Single layers: mean nearest-neighbour distance and minimum direct gap

For 10 single layers, the table gives the mean nearest-neighbour distance and minimum direct gap as calculated with PBEsol using CP2K.

| crystal | mean nearest-neighbour distance (Å) | minimum direct gap (eV) |
|---|---|---|
| InBiTe2S | 2.8869 | 0.9 |
| ZnGeI6 | 2.8005 | 0.3 |
| BiSbS3 | 2.7001 | 1.2 |
| Sc2Ge2S5 | 2.5845 | 0.9 |
| ZnGeBr6 | 2.5360 | 1.3 |
| AlAs | 2.3633 | 2.1 |
| ZnGeCl6 | 2.3450 | 2.4 |
| SrSnO2 | 2.3376 | 1.5 |
| NbInBr2N2 | 2.2705 | 1.3 |
| WMoO6 | 1.7773 | 2.0 |

In most cases, a crystal with a larger mean nearest-neighbour distance has a smaller minimum direct gap. AlAs runs against this: its mean nearest-neighbour distance is larger than that of NbInBr2N2 (2.3633 Å against 2.2705 Å), yet its minimum direct gap is larger (2.1 eV against 1.3 eV). At 2.4 eV, the minimum direct gap of ZnGeCl6 is the largest in the table. That of ZnGeI6, at 0.3 eV, is the smallest.